Listed here are 6 crystals with the antifluorite structure with their density, volume per atom and elastic constant C12. The values come from calculations with PET-OMat-S+D3(BJ), run in UPET. The column of mean atomic masses is taken from the formulas and not from the calculations.

| crystal | density (g/cm³) | volume per atom (Å³) | mean atomic mass (u) | C12 (GPa) |
|---|---|---|---|---|
| K2Se | 2.4 | 36.841 | 52.39 | 14.92 |
| K2S | 1.9 | 32.955 | 36.75 | 13.85 |
| Na2S | 1.9 | 22.256 | 26.01 | 23.47 |
| Cu2S | 6.5 | 13.635 | 53.05 | 115.52 |
| Ag2S | 7.1 | 19.222 | 82.60 | 96.86 |
| Li2S | 1.8 | 14.322 | 15.31 | 24.00 |

In most cases, a crystal whose volume per atom is larger has a lower elastic constant C12. K2Se runs against this tendency: its volume per atom of 36.841 Å³ is larger than that of K2S (32.955 Å³), yet its elastic constant C12, 14.92 GPa, is higher than the 13.85 GPa of K2S.

Cu2S shows the highest elastic constant C12 in the table (115.52 GPa), while K2S shows the lowest (13.85 GPa). Down one group of the periodic table, with only one element changed, the elastic constant C12 falls at each step: Li2S 24.00 GPa, Na2S 23.47 GPa, K2S 13.85 GPa.